Below are calculated values for 11 point defects in crystals that contain indium. The table gives the distance to the site's neighbours and change in volume per atom, computed with PBEsol in GPAW.

| crystal | crystal structure | defect | mean distance to neighbours (Å) | change in volume (%) |
|---|---|---|---|---|
| Al3Ga2InAs6 | P3m1 | 4.17% C | 2.14 | −2.433 |
| Al2InP3 | P3m1 | Si-doped, cell of 24 atoms | 2.33 | −1.002 |
| Al2GaIn2Sb5 | Imm2 | 20% Sn | 2.68 | 0.231 |
| Al2In2Sb3P | P3m1 | 25% Cd | 2.77 | 1.155 |
| InCuO2 | R-3m | 25% Sn | 2.13 | 1.522 |
| Al4In4AsP7 | P2 | Sn-doped, cell of 32 atoms | 2.67 | 2.027 |
| Al2In2AsN3 | Pm | Te-doped, cell of 32 atoms | 2.63 | 2.269 |
| In8Sb3As2P3 | Pm | 12.5% Pb | 2.83 | 2.441 |
| Sc4AlInN6 | Cm | 25% Cd | 2.34 | 2.710 |
| YInN2 | R-3m | S-doped, cell of 28 atoms | 2.59 | 3.819 |
| Al2InAsP2 | P3m1 | 25% Se | 2.59 | 3.886 |

The change in volume per atom ranges from −2.433 % for Al3Ga2InAs6 with 4.17% C to 3.886 % for Al2InAsP2 with 25% Se. The distance to the site's neighbours does not follow the change in volume per atom in any clear way here. Of the crystals in the table, 3 contain nitrogen. They average 2.933 % in change in volume per atom. The remaining crystals average 0.978 %.